The following table holds the substitution energy and density of states near the Fermi level of 15 point defects in crystals that contain antimony. Each value was obtained from an r2SCAN calculation in VASP.

```
crystal       crystal structure                      defect  substitution energy (eV)  DOS within 0.4 eV of the Fermi level (states/eV per atom)
CsRbSb2O6                 Fm-3m  Sr-doped, cell of 40 atoms                     -5.24                                                      0.030
Sr2Ti2Sb2OF2             I4/mmm   S-doped, cell of 36 atoms                     -1.51                                                      0.323
Nb6BiSb                    Pm-3  Si-doped, cell of 32 atoms                      0.02                                                      0.711
La2Sb                    I4/mmm  Bi-doped, cell of 30 atoms                      0.49                                                      1.088
Cu3SbSe4                 Pmn2_1   P-doped, cell of 32 atoms                      0.61                                                      0.339
CaZn2Sb2                  P-3m1  In-doped, cell of 30 atoms                      0.75                                                      0.118
Ga2SbAs                     R3m  Ge-doped, cell of 28 atoms                      0.96                                                      0.126
In3Sb2P                    P3m1  Pb-doped, cell of 24 atoms                      1.06                                                      0.122
MnRu2Sb                 Heusler  Co-doped, cell of 32 atoms                      1.09                                                      0.566
GaInSb2                     R3m  Pb-doped, cell of 32 atoms                      1.11                                                      0.120
La5Sb3                 P6_3/mcm  Pb-doped, cell of 32 atoms                      1.20                                                      0.948
Sb                         R-3m  Ni-doped, cell of 32 atoms                      1.22                                                      0.313
PtSb2                      Pa-3  Co-doped, cell of 24 atoms                      1.59                                                      0.266
LaZnSbS                  P4/nmm  Zr-doped, cell of 32 atoms                      2.07                                                      0.085
LaPd2Sb2                 P4/nmm  Hf-doped, cell of 30 atoms                      3.64                                                      0.391
```

Sorting the crystals by density of states near the Fermi level leaves their substitution energies without a recognizable pattern. Averaged over the 4 crystals that contain lanthanum, the substitution energy is 1.85 eV. For the remaining crystals the mean is 0.15 eV. The substitution energy is highest for Hf-doped LaPd2Sb2 (3.64 eV). It is lowest for Sr-doped CsRbSb2O6 (-5.24 eV). Only neutral defects are treated. The pure elements serve as the source and sink for the atoms exchanged.